## Table of volume per atom, c-axis product of resistivity and mean free path and c-axis Drude plasma energy for crystals of two elements

Using the unnamed code with PBEsol, I obtained the volume per atom, c-axis product of resistivity and mean free path and c-axis Drude plasma energy of 11 crystals of two elements, listed in the table below.

| crystal | structure | volume per atom (Å³) | c-axis product of resistivity and mean free path (×10⁻¹⁶ Ω m²) | c-axis Drude plasma energy (eV) |
|---|---|---|---|---|
| InAg2 | R-3m | 18.724 | 10.0 | 8.3 |
| Cu3Pt | I4/mmm | 12.350 | 8.1 | 6.8 |
| Al2Ni | P-3m1 | 13.502 | 9.0 | 6.4 |
| PtSn | P6/mmm | 20.649 | 8.6 | 5.8 |
| TiAl3 | P4/mmm | 16.115 | 9.4 | 5.3 |
| Ta2Ru | I4/mmm | 16.202 | 10.9 | 4.9 |
| Ti2Ag | I4/mmm | 16.600 | 9.9 | 4.6 |
| Sc2Al | P6_3/mmc | 20.670 | 8.1 | 3.9 |
| AlRu5 | P-6m2 | 13.409 | 22.7 | 3.4 |
| WC | WC type | 10.286 | 27.9 | 3.2 |
| SrGe4 | I4/mmm | 22.230 | 30.9 | 3.0 |

Of the crystals in the table, SrGe4 has the largest volume per atom (22.230 Å³) and WC the smallest (10.286 Å³). For these crystals, knowing the volume per atom says little about the c-axis Drude plasma energy. Al2Ni and AlRu5 have nearly the same volume per atom (13.502 Å³ and 13.409 Å³), but clearly different c-axis Drude plasma energies (6.4 eV and 3.4 eV).